The data cover 10 crystals of four elements. Their Debye temperature and shear modulus were computed in the unnamed plane-wave code at the PBEsol level.

| crystal | structure | elastic Debye temperature (K) | shear modulus (GPa) |
|---|---|---|---|
| Na2GaCoO4 | C2/m | 638.30 | 86.62 |
| Sc3Ga4InO12 | C2/m | 574.86 | 79.88 |
| Ta4Cr3RuN4 | I4mm | 552.94 | 179.39 |
| Y3Sc2InAs6 | P3m1 | 323.89 | 43.19 |
| Th2BrN2Cl | P4mm | 274.95 | 42.96 |
| BaSrLi2Bi2 | P-3m1 | 209.73 | 23.81 |
| SrBiClO2 | Cmcm | 202.45 | 16.48 |
| Zn2CdHgSe4 | R3m | 201.13 | 19.41 |
| Pb8Te4Se3S | I4/mmm | 193.93 | 27.72 |
| CsRbPb2Br6 | Pmn2_1 | 119.64 | 7.27 |

Na2GaCoO4 has the highest Debye temperature, with 638.30 K. CsRbPb2Br6 has the lowest, with 119.64 K. A higher Debye temperature tends to go with a higher shear modulus. The rule does not hold for every pair. Against the trend, the shear modulus of SrBiClO2 is lower than that of Pb8Te4Se3S, at 16.48 GPa against 27.72 GPa. This holds although the Debye temperature of SrBiClO2 is higher, at 202.45 K against 193.93 K. Among the crystals, 3 contain oxygen. Their mean Debye temperature is 471.87 K, against 268.03 K for the rest.